**Point defects in crystals that contain selenium: maximum atomic spin moment and gap between filled and empty levels**

For 11 point defects in crystals that contain selenium, the maximum atomic spin moment and gap between filled and empty levels were calculated with PBE0 in VASP 6.6.1, and the results are collected below. The crystal structures had been relaxed beforehand with a different method, PBE+D3(BJ).

```
crystal  crystal structure                                               defect  max. spin moment of an atom (μB)  gap between filled and empty levels (eV)
W2TeSe3               P3m1                           Sb-doped, cell of 36 atoms                              0.11                                      0.68
Mo2SeS3               P3m1                           Cl-doped, cell of 24 atoms                              0.28                                      0.00
Mo2Se3S               P3m1                           Sc-doped, cell of 24 atoms                              0.29                                      0.00
MoTeSe                Pmma                           In-doped, cell of 24 atoms                              0.29                                      0.00
WMoSe4               P-6m2  6.25% Cl, +0.75% biaxial strain in the (0001) plane                              0.30                                      0.00
Sn2SeS3               P3m1                            N-doped, cell of 36 atoms                              0.60                                      1.81
MoSeS                 P3m1                                                25% V                              1.11                                      0.36
WSeS                 P-6m2                                                25% V                              1.15                                      0.87
WMoSeS3               P3m1                           Fe-doped, cell of 24 atoms                              2.99                                      0.74
WMo3Se8               Pmm2                           Fe-doped, cell of 24 atoms                              3.06                                      1.08
Al4Se3S               P3m1                           Fe-doped, cell of 32 atoms                              3.24                                      1.45
```

On the whole, the gap between filled and empty levels is larger where the maximum atomic spin moment is larger, although the rule is not strict. Not every pair fits, however. Compared with Sb-doped W2TeSe3, WMoSe4 with 6.25% Cl has the larger maximum atomic spin moment, 0.30 μB against 0.11 μB, and still its gap between filled and empty levels of 0.00 eV is smaller than the 0.68 eV of Sb-doped W2TeSe3. The mean gap between filled and empty levels is 0.31 eV for the 7 crystals that contain molybdenum and 1.20 eV for those that do not.